Results: ionisation energy, electron affinity and minimum direct gap of films with (110) faces that contain tellurium

For 14 films with (110) faces that contain tellurium, the ionisation energy, electron affinity and minimum direct gap were computed with HSE06 using VASP, and the results are collected in the following table. Prior to these calculations, the structures had been relaxed using PBEsol.

| crystal | crystal structure | film | ionisation energy (eV) | electron affinity (eV) | minimum direct gap (eV) |
|---|---|---|---|---|---|
| SrZnTe2(110) | – | 9 Å, Zn at the surface | 6.1 | 5.394 | 0.8 |
| Mg5Zn5Te6S4(110) | – | 11 Å, S at the surface | 5.9 | 3.526 | 2.4 |
| BeTe(110) | zinc blende | 9.9 Å | 5.7 | 3.514 | 3.0 |
| CdTe(110) | zinc blende | 7.0 Å | 5.7 | 3.382 | 2.3 |
| GaAgTe2(110) | I-42d | 8.9 Å | 5.7 | 3.675 | 2.1 |
| AlCuTe2(110) | I-42d | 6.4 Å | 5.7 | 4.908 | 0.9 |
| TiPtSn2Te8(110) | – | 11 Å, Ti at the surface | 5.4 | 4.521 | 1.0 |
| InCuTe2(110) | I-42d | 8.7 Å | 5.2 | 3.707 | 1.6 |
| HgTe(110) | zinc blende | 11.5 Å | 5.2 | 4.230 | 1.0 |
| ZrPtSn2Te8(110) | – | 11 Å, Zr at the surface | 5.2 | 4.731 | 0.5 |
| Sb4Te3Se3(110) | P-1 | 14.0 Å | 5.1 | 4.365 | 0.8 |
| Pb5TeSe4(110) | C2/m | 8.2 Å | 4.9 | 3.499 | 1.4 |
| NbBiTe4(110) | Imma | 5.7 Å | 4.9 | 4.459 | 0.4 |
| BaTe(110) | rock salt | 9.8 Å | 4.5 | 2.243 | 2.5 |

The minimum direct gaps range from 0.4 eV for NbBiTe4(110) to 3.0 eV for BeTe(110). The electron affinities roughly run against the minimum direct gaps, with the smaller electron affinities found mostly among the crystals of larger minimum direct gap. A counterexample is AlCuTe2(110), whose minimum direct gap (0.9 eV) is larger than that of NbBiTe4(110) (0.4 eV) but whose electron affinity (4.908 eV) is larger than the value for NbBiTe4(110) (4.459 eV).